### Films with (001) faces compared by mean nearest-neighbour distance and minimum direct gap

Below are 13 films with (001) faces. For each, mean nearest-neighbour distance and minimum direct gap were computed with PBEsol in GPAW 26.7.0.

| crystal | crystal structure | film | mean nearest-neighbour distance (Å) | minimum direct gap (eV) |
|---|---|---|---|---|
| LiBr(001) | rock salt | 13.8 Å | 2.659 | 4.93 |
| NaBr(001) | rock salt | 14.8 Å | 2.937 | 4.19 |
| KNa2I3(001) | – | 10 Å, Na at the surface | 3.280 | 3.47 |
| Al4SiO8(001) | C2/m | 22.1 Å | 1.776 | 2.63 |
| CaSe(001) | rock salt | 5.9 Å | 2.895 | 2.34 |
| ZrHfO4(001) | P2_1 | 15.7 Å | 2.035 | 2.34 |
| MgSe(001) | rock salt | 10.9 Å | 2.667 | 2.32 |
| LuAgSe2(001) | P2_12_12_1 | 6.7 Å | 2.566 | 2.27 |
| Na3AsS4(001) | I-43m | 10.5 Å | 2.435 | 1.76 |
| InI(001) | Cmcm | 7.0 Å | 3.206 | 1.74 |
| PbSe(001) | rock salt | 12.3 Å | 2.859 | 0.80 |
| Sn3Se2O4(001) | – | 8 Å, Se at the surface | 2.158 | 0.63 |
| Ca3In2As4(001) | Pnnm | 8.7 Å | 2.727 | 0.42 |

The mean nearest-neighbour distance does not follow the minimum direct gap in any clear way. No crystal in the table exceeds KNa2I3(001) in mean nearest-neighbour distance, at 3.280 Å. None falls below Al4SiO8(001), at 1.776 Å.